For 7 crystals of space group P6_3/mmc, densities of states near the Fermi level were computed. The method was AM05, and the program was SIESTA. The table shows the results. Before these calculations, the structures had been relaxed with PBEsol. The column for mean atomic mass is not a result of the calculations. It is taken from the formula.

| crystal | mean atomic mass (u) | DOS within 0.2 eV of the Fermi level (states/eV per atom) |
|---|---|---|
| Nb2AlC | 56.20 | 0.391 |
| Zr2AlN | 55.86 | 0.379 |
| FeAs | 65.38 | 1.363 |
| VN | 32.47 | 0.350 |
| Ni3As | 62.75 | 0.933 |
| Co | 58.93 | 0.913 |
| MoB2 | 39.19 | 0.205 |

Sorted by mean atomic mass, the crystals show a mostly rising density of states near the Fermi level. A crystal with a higher mean atomic mass usually has a higher density of states near the Fermi level. Compare MoB2 and VN. For MoB2, the mean atomic mass is 39.19 u, for VN it is 32.47 u. So the mean atomic mass of MoB2 is higher. But the density of states near the Fermi level of MoB2, 0.205 states/eV per atom, is lower than that of VN, 0.350 states/eV per atom. FeAs has the highest density of states near the Fermi level in the table, 1.363 states/eV per atom. The lowest density of states near the Fermi level belongs to MoB2, with 0.205 states/eV per atom.